Table of calculated ionisation energy and electron affinity for films that contain platinum

The following table summarizes the ionisation energy and electron affinity calculated for 7 films that contain platinum, where every calculation used PBEsol in SIESTA. Structural relaxation preceded these calculations and was done with PBE.

| crystal | crystal structure | film | ionisation energy (eV) | electron affinity (eV) |
|---|---|---|---|---|
| Zr2Pt2SiGe(11-20) | R3m | 8.7 Å | 3.62 | 3.561 |
| Ti3Pt3SiGe2(11-20) | P3m1 | 8.4 Å | 4.03 | 4.004 |
| HfPtGe2(100) | Pmn2_1 | 3.9 Å | 4.10 | 4.042 |
| PtBiTe(001) | P2_13 | 6.8 Å | 4.56 | 4.284 |
| Cs2PtI3Cl3(11-20) | R3m | 4.0 Å | 5.61 | 4.142 |
| CsKPtBr3Cl3(11-20) | R3m | 7.5 Å | 6.48 | 4.742 |
| PdPtF6(11-20) | R-3 | 7.9 Å | 7.81 | 7.721 |

In general, a larger electron affinity goes along with a higher ionisation energy in this set. This trend does not hold for every pair, however. Of PtBiTe(001) and Cs2PtI3Cl3(11-20), PtBiTe(001) has the larger electron affinity (4.284 eV against 4.142 eV), yet its ionisation energy (4.56 eV) is lower than that of Cs2PtI3Cl3(11-20) (5.61 eV). Of all entries, PdPtF6(11-20) shows the highest ionisation energy, 7.81 eV, and Zr2Pt2SiGe(11-20) the lowest, 3.62 eV.